## Crystals of space group I-4m2 that contain nickel: elastic constant C11 and lattice parameter a

Unnamed-code calculations at the PBEsol level gave the elastic constant C11 and lattice parameter a of 8 crystals of space group I-4m2 that contain nickel shown in the table.

| crystal | C11 (GPa) | a (Å) |
|---|---|---|
| InNiAu2 | 174 | 4.00 |
| CaCoNiSi2 | 197 | 3.87 |
| CoNiCuMo | 325 | 3.54 |
| SrNiAgAs2 | 128 | 4.25 |
| NbAl2Ni | 192 | 3.77 |
| CaCoNiSn2 | 110 | 4.24 |
| HfNiRuSi2 | 298 | 3.79 |
| CaCoNiGe2 | 169 | 3.96 |

A higher elastic constant C11 usually goes together with a smaller lattice parameter a in this table. This does not hold for InNiAu2 and CaCoNiGe2: InNiAu2 has the higher elastic constant C11 of the two, 174 GPa compared with 169 GPa, while its lattice parameter a of 4.00 Å is larger than the 3.96 Å of CaCoNiGe2.

The lattice parameter a ranges from 3.54 Å for CoNiCuMo to 4.25 Å for SrNiAgAs2. For CaCoNiSi2 3.87 Å, CaCoNiGe2 3.96 Å, CaCoNiSn2 4.24 Å, where only one element changes down its group, the lattice parameter a becomes larger at every step. Not all of these crystals are necessarily possible to make, and this is not shown by calculations of this kind. Some exist only on paper.